Below are mean nearest-neighbour distance and surface energy of 18 films that contain tantalum. All values were calculated with PBEsol in VASP 6.6.1.

| crystal | crystal structure | film | mean nearest-neighbour distance (Å) | surface energy (J/m²) |
|---|---|---|---|---|
| ScTaB2(110) | Pmn2_1 | 8.4 Å | 2.067 | 2.879 |
| YTaO4(010) | P2/c | 10.8 Å | 1.959 | 0.738 |
| TaAs(110) | I4_1md | 7.3 Å | 2.532 | 2.192 |
| TaNbN(100) | P4/nmm | 6.2 Å | 2.098 | 2.680 |
| TaNbAsP(010) | Pc | 14.3 Å | 2.506 | 2.257 |
| TiTaSi2(100) | Immm | 7.1 Å | 2.552 | 2.204 |
| TaNb(100) | P2_1/m | 11.2 Å | 2.720 | 2.770 |
| TiTa2N3(001) | I4/mmm | 13.0 Å | 2.120 | 1.254 |
| TaWMo2(110) | Heusler | 6.7 Å | 2.684 | 3.333 |
| Ta3Mo3N4(110) | P4mm | 6.4 Å | 2.072 | 2.367 |
| Ta2NbN3(010) | Imm2 | 9.0 Å | 2.030 | 3.455 |
| TaMo2(001) | Cmcm | 9.0 Å | 2.677 | 3.061 |
| Ta2Se(100) | P4/nmm | 8.4 Å | 2.651 | 2.125 |
| TaCu(10-10) | R-3m | 4.8 Å | 2.568 | 2.089 |
| Ta2VC3(010) | C2/c | 13.9 Å | 2.114 | 3.353 |
| TaNbP2(010) | Pc | 14.1 Å | 2.474 | 2.618 |
| TiTaSi4(100) | C2/m | 6.8 Å | 2.549 | 1.728 |
| Ta2W3Mo(010) | Cmm2 | 4.5 Å | 2.604 | 3.122 |

The mean nearest-neighbour distance does not follow the surface energy in any clear way here. With almost equal surface energy (3.333 J/m² and 3.353 J/m²), TaWMo2(110) and Ta2VC3(010) still differ in mean nearest-neighbour distance, at 2.684 Å and 2.114 Å. The largest mean nearest-neighbour distance belongs to TaNb(100) (2.720 Å), the smallest to YTaO4(010) (1.959 Å).